## Films that contain cadmium: band gap, surface energy and work function

The calculations used PBE as implemented in SIESTA. They were carried out for 6 films that contain cadmium. The table gives the resulting band gap, surface energy and work function.

```
crystal         crystal structure    film  band gap (eV)  surface energy (J/m²)  work function (eV)
TiCd(100)                  P4/nmm   5.7 Å            0.0                   1.35               3.184
La2CdCu2(100)                Cmmm   6.5 Å            0.0                   1.19               2.535
CdAu3(111)             Cu3Au type   9.7 Å            0.0                   0.90               4.728
CdAg2Sn(010)               P2_1/m   9.6 Å            0.0                   0.59               4.012
MgCd3(0001)              P6_3/mmc  12.6 Å            0.0                   0.48               3.703
CdNiSe2(11-20)                R3m   4.1 Å            0.0                   0.33               5.184
```

The highest surface energy in the table belongs to TiCd(100), with 1.35 J/m². The lowest belongs to CdNiSe2(11-20), with 0.33 J/m². Crystals with a higher surface energy mostly have a smaller work function. CdAu3(111) and MgCd3(0001) go against this tendency. CdAu3(111) has the higher surface energy, 0.90 J/m² against 0.48 J/m². Yet its work function is larger, 4.728 eV against 3.703 eV.